## Calculated electron affinity, minimum direct gap and ionisation energy of films with (110) faces

For 14 films with (110) faces, the electron affinity, minimum direct gap and ionisation energy were calculated with HISS in the unnamed plane-wave code and are given below. The structures used here come from an earlier relaxation with HSE06.

| crystal | crystal structure | film | electron affinity (eV) | minimum direct gap (eV) | ionisation energy (eV) |
|---|---|---|---|---|---|
| TiO2(110) | Pbcn | 10.5 Å | 3.998 | 5.1 | 9.035 |
| Cu2SiS3(110) | Cmc2_1 | 5.4 Å | 4.020 | 2.9 | 6.548 |
| ZnCN2(110) | I-42d | 12.4 Å | 2.244 | 5.5 | 7.389 |
| Cd2SeS(110) | I-42d | 4.2 Å | 3.467 | 3.3 | 6.750 |
| Mg2V2O7(110) | C2/m | 5.0 Å | 4.002 | 5.3 | 9.319 |
| Pb7Se2S5(110) | C2/m | 8.2 Å | 3.421 | 1.9 | 5.304 |
| SrGeF6(110) | Fm-3m | 8.9 Å | 2.428 | 7.9 | 10.289 |
| La2SeNF(110) | C2/m | 15.1 Å | 1.825 | 3.4 | 5.198 |
| MgHgTe2(110) | I-42d | 13.7 Å | 3.764 | 2.3 | 6.085 |
| Ga2GeTe(110) | I-42d | 4.2 Å | 3.715 | 2.0 | 5.604 |
| ZnMoO4(110) | P2/c | 10.8 Å | 5.313 | 4.8 | 9.887 |
| HfO2(110) | Pca2_1 | 7.2 Å | 1.400 | 6.0 | 7.348 |
| Ca2Ge3O8(110) | C2/m | 5.1 Å | 2.957 | 5.8 | 8.741 |
| In2GeTe(110) | I-42d | 4.5 Å | 3.539 | 2.0 | 5.498 |

Crystals with a higher ionisation energy tend to have a larger minimum direct gap as well. ZnMoO4(110) has a higher ionisation energy than HfO2(110), 9.887 eV against 7.348 eV, but a smaller minimum direct gap, 4.8 eV against 6.0 eV. This runs against the trend.